**Calculated electron affinity, band gap, ionisation energy and surface energy of films with (100) faces that contain antimony**

For 9 films with (100) faces that contain antimony, the electron affinity, band gap, ionisation energy and surface energy were calculated with r2SCAN, using VASP. The results are given in the following table.

| crystal | crystal structure | film | electron affinity (eV) | band gap (eV) | ionisation energy (eV) | surface energy (J/m²) |
|---|---|---|---|---|---|---|
| MgSb2O6(100) | P4_2/mnm | 7.1 Å | 6.2 | 2.332 | 8.559 | 1.510 |
| BSbO4(100) | I-4 | 7.2 Å | 3.5 | 3.331 | 6.854 | 1.256 |
| Al2GaSb2As(100) | Imm2 | 4.3 Å | 3.6 | 1.809 | 5.447 | 0.524 |
| In5Sb2P3(100) | Imm2 | 4.3 Å | 3.6 | 1.798 | 5.375 | 0.455 |
| Al3Ga2Sb5(100) | Imm2 | 4.4 Å | 3.7 | 1.537 | 5.239 | 0.514 |
| Al2InSb3(100) | Imm2 | 6.7 Å | 4.7 | 0.382 | 5.045 | 0.604 |
| GaIn2Sb3(100) | Imm2 | 9.0 Å | 3.9 | 0.909 | 4.765 | 0.459 |
| GaIn4Sb5(100) | I-4m2 | 9.3 Å | 4.0 | 0.753 | 4.742 | 0.460 |
| SrCaSb(100) | I4/mmm | 4.8 Å | 2.2 | 0.409 | 2.568 | 0.551 |

The band gap ranged from 0.382 eV for Al2InSb3(100) to 3.331 eV for BSbO4(100). A tendency was apparent for the ionisation energy to be higher in crystals whose band gap was larger. This did not hold for GaIn4Sb5(100) and Al2InSb3(100). The band gap of GaIn4Sb5(100), 0.753 eV, exceeded that of Al2InSb3(100), 0.382 eV, but the ionisation energy of GaIn4Sb5(100) was lower, at 4.742 eV against 5.045 eV. A mean band gap of 0.961 eV was found for the 4 crystals that contain indium, and one of 1.884 eV for the rest.